For 10 crystals that contain indium, we collect here the formation energy, shear modulus and effective hole mass as calculated with PBE using VASP.

| crystal | formation energy (eV/atom) | shear modulus (GPa) | hole mass (mₑ) |
|---|---|---|---|
| Al2GaInSb4 (Pmm2) | −0.1447 | 26.2 | 0.06 |
| Al3InSb4 (Pmm2) | −0.1510 | 26.3 | 0.12 |
| Al4InSb5 (Imm2) | −0.1535 | 26.8 | 0.14 |
| Al2In4As3P3 (P3m1) | −0.3011 | 31.5 | 0.12 |
| Al3InSb2P2 (Pmm2) | −0.2620 | 32.7 | 0.17 |
| Zn2In2O5 (P6_3/mmc) | −1.4390 | 43.3 | 2.46 |
| ScInSiGeO7 (P1) | −2.3896 | 54.8 | 2.16 |
| Lu2GaInO6 (P-6m2) | −2.6749 | 66.0 | 1.19 |
| AlGaIn2N4 (P3m1) | −0.3174 | 70.5 | 0.25 |
| Y2Sc2InN5 (I4/mmm) | −1.3315 | 117.7 | 0.39 |

Of all entries, Y2Sc2InN5 shows the highest shear modulus, 117.7 GPa, and Al2GaInSb4 the lowest, 26.2 GPa. Broadly, crystals with a higher shear modulus tend to have a lower formation energy. Still, there are departures from the trend, such as AlGaIn2N4 and Zn2In2O5. Here AlGaIn2N4 has the higher shear modulus, at 70.5 GPa against 43.3 GPa, while its formation energy is higher, at −0.3174 eV/atom against −1.4390 eV/atom.